Values of electron affinity, minimum direct gap and ionisation energy in films that contain chlorine

For 6 films that contain chlorine, the electron affinity, minimum direct gap and ionisation energy given below were calculated with r2SCAN+D4 using VASP 6.6.1. A relaxation with PBEsol preceded these calculations and supplied the crystal structures.

```
crystal,crystal structure,film,electron affinity (eV),minimum direct gap (eV),ionisation energy (eV)
Sr2CN2Cl2(010),C2/m,8.5 Å,1.2,3.85,5.0
Sr4H7Cl(001),–,"14 Å, Cl at the surface",2.1,4.00,5.8
Ba2ICl3(001),–,"9 Å, I at the surface",1.9,4.79,6.7
LaCl3(0001),P6_3/m,6.5 Å,2.8,4.30,7.1
BaCl2(001),–,"9 Å, Cl at the surface",1.2,6.03,7.2
Mg3H2Cl4(100),I4/mmm,14.6 Å,3.2,4.52,7.8
```

Mg3H2Cl4(100) shows the highest ionisation energy in the table (7.8 eV), while Sr2CN2Cl2(010) shows the lowest ionisation energy (5.0 eV). On the whole, the minimum direct gap increases with the ionisation energy, though the trend admits exceptions.

One departure from the trend concerns LaCl3(0001) and Ba2ICl3(001). The ionisation energy is 7.1 eV for LaCl3(0001) and 6.7 eV for Ba2ICl3(001), while the minimum direct gap is 4.30 eV and 4.79 eV respectively, so the minimum direct gap of LaCl3(0001) is smaller. A close match in ionisation energy between LaCl3(0001) (7.1 eV) and BaCl2(001) (7.2 eV) does not extend to the minimum direct gap, which is 4.30 eV and 6.03 eV respectively.